Survey of Debye temperature, minimum optical phonon frequency and maximum zone-centre phonon frequency without LO shift across crystals of space group P4/mmm

This section reports calculated Debye temperature, minimum optical phonon frequency and maximum zone-centre phonon frequency without LO shift for 8 crystals of space group P4/mmm. All values come from PET-MAD-S 1.6 calculations carried out in UPET.

| crystal | elastic Debye temperature (K) | min. optical phonon at Γ (cm⁻¹) | max. phonon at Γ, no LO shift (cm⁻¹) |
|---|---|---|---|
| K2PtF4 | 210.05 | 105.48 | 532.5 |
| ZnSnTeSe | 241.64 | -102.62 | 113.5 |
| Zr2TiZn | 249.88 | 123.50 | 197.5 |
| Ta2NbRu3 | 256.51 | 52.87 | 176.7 |
| GeSnSeS | 270.32 | -168.89 | 99.3 |
| TiTa2Nb2Ru5 | 280.03 | 44.11 | 231.4 |
| AgIr2W | 293.25 | 93.55 | 190.6 |
| Ta2Al5Cu | 504.53 | 72.23 | 364.6 |

The highest minimum optical phonon frequency in the table belongs to Zr2TiZn (123.50 cm⁻¹). The lowest minimum optical phonon frequency belongs to GeSnSeS (-168.89 cm⁻¹). On balance, a higher minimum optical phonon frequency goes with a higher maximum zone-centre phonon frequency without LO shift in this set. Zr2TiZn and Ta2Al5Cu illustrate an exception: the minimum optical phonon frequency of Zr2TiZn (123.50 cm⁻¹) is higher than that of Ta2Al5Cu (72.23 cm⁻¹), but the maximum zone-centre phonon frequency without LO shift of Zr2TiZn (197.5 cm⁻¹) is lower than that of Ta2Al5Cu (364.6 cm⁻¹). Likewise, AgIr2W has a higher minimum optical phonon frequency than TiTa2Nb2Ru5 (93.55 cm⁻¹ and 44.11 cm⁻¹ respectively), whereas its maximum zone-centre phonon frequency without LO shift, at 190.6 cm⁻¹, is lower than that of TiTa2Nb2Ru5, at 231.4 cm⁻¹. In the phonon table, imaginary frequencies are listed as negative values. Any such entry indicates that the structure is unstable in this form.